# Results for crystals of space group R-3m: elastic constant C33 and maximum atomic spin moment

For 6 crystals of space group R-3m, the elastic constant C33 and maximum atomic spin moment were calculated with PBEsol, using the unnamed plane-wave code, and are collected in the following table.

| crystal | C33 (GPa) | max. spin moment of an atom (μB) |
|---|---|---|
| KCrS2 | 103 | 2.706 |
| CsCrS2 | 114 | 2.731 |
| SrReF6 | 129 | 1.688 |
| LiNiO2 | 201 | 0.750 |
| NiO | 287 | 1.289 |
| Ti2Co3Ir3 | 543 | 0.631 |

The elastic constant C33 is highest for Ti2Co3Ir3 (543 GPa) and lowest for KCrS2 (103 GPa). The maximum atomic spin moment and the elastic constant C33 broadly run in opposite directions: the crystals with a larger maximum atomic spin moment mostly have a lower elastic constant C33. An exception is seen with CsCrS2 and KCrS2: CsCrS2 has the larger maximum atomic spin moment (2.731 μB against 2.706 μB), yet its elastic constant C33 (114 GPa) is higher than that of KCrS2 (103 GPa).